# Crystals that contain indium: band gaps

This table holds calculated band gaps for 8 crystals that contain indium. The calculations used optPBE-vdW and were run in VASP. All structures had first been relaxed using HSE06. The atomic mass column is taken from the formula. It was not calculated.

```
crystal        structure  mean atomic mass (u)  band gap (eV)
InAgTeSe              Pc                   107          0.000
ScInAg2S4         P222_1                    63          1.348
Ga2In2Te5S            Cm                   104          0.000
ScInAu2S4         P222_1                    85          1.299
In2CuAgTe2Se2         C2                   102          0.000
ScInCu2S4         P222_1                    52          0.999
Li2ScInS4         P222_1                    38          2.708
InAgTeSe              P1                   107          0.000
```

Down the group, with only one element changed, the band gap changes direction along the way: ScInCu2S4 0.999 eV, ScInAg2S4 1.348 eV, ScInAu2S4 1.299 eV. In most cases, the crystal with the higher mean atomic mass has the smaller band gap. The tendency does not hold for ScInAg2S4 and ScInCu2S4. Here ScInAg2S4 has the higher mean atomic mass, 63 u against 52 u, but a larger band gap, 1.348 eV against 0.999 eV.